## Shear modulus and volume per atom across crystals of space group Pm

The table below lists the shear modulus and volume per atom of 9 crystals of space group Pm, calculated with PET-OMat-S in UPET 0.3.1.

```
crystal      shear modulus (GPa)  volume per atom (Å³)
HfNi3Si3Ge                  48.7                13.779
Pt5RuSi5Ge                  49.2                14.859
Si5Sn3                      31.1                25.592
Al4Pt3Ir                    45.8                15.485
Fe3OsB4                    108.5                 8.625
ZrHf3Ti2N6                 139.3                11.130
Ge3PbTe2SeS                 14.9                27.542
GaAuTeS                      7.7                28.518
W3MoSi7Ge                  152.4                13.861
```

Crystals with a higher shear modulus tend to have a smaller volume per atom, though the trend is not strict. Among the crystals that break the pattern are W3MoSi7Ge and Fe3OsB4, where a higher shear modulus for W3MoSi7Ge (152.4 GPa against 108.5 GPa) goes with a larger volume per atom (13.861 Å³ against 8.625 Å³). No crystal here exceeds GaAuTeS in volume per atom, and none falls below Fe3OsB4, whose value of 8.625 Å³ compares with 28.518 Å³ for GaAuTeS.